Here are 12 crystals with the cubic perovskite structure with their Poisson's ratio, elastic constant C44 and lattice parameter a. None of these numbers were measured. They come from PBEsol calculations run in VASP.

| crystal | Poisson's ratio | C44 (GPa) | a (Å) |
|---|---|---|---|
| KHgCl3 | 0.3731 | 7 | 5.234 |
| SrHfSe3 | 0.3024 | 23 | 5.145 |
| CsZnCl3 | 0.2741 | 25 | 4.958 |
| BaPbO3 | 0.2552 | 56 | 4.292 |
| SrTaO3 | 0.3121 | 54 | 4.023 |
| ScInO3 | 0.3673 | 22 | 4.011 |
| NaZnF3 | 0.3316 | 23 | 3.997 |
| SrRuO3 | 0.3090 | 70 | 3.910 |
| CuWO3 | 0.4202 | 3 | 3.863 |
| SrVO3 | 0.2519 | 121 | 3.816 |
| SrGeO3 | 0.2131 | 149 | 3.808 |
| YAlO3 | 0.2211 | 153 | 3.677 |

Sort the crystals by elastic constant C44, and the Poisson's ratio mostly falls as you go. The tendency does not hold for SrTaO3 and SrHfSe3. With 54 GPa against 23 GPa, SrTaO3 has the higher elastic constant C44, but with 0.3121 against 0.3024, its Poisson's ratio is higher. CuWO3 has the highest Poisson's ratio in the table, at 0.4202. SrGeO3 has the lowest, at 0.2131.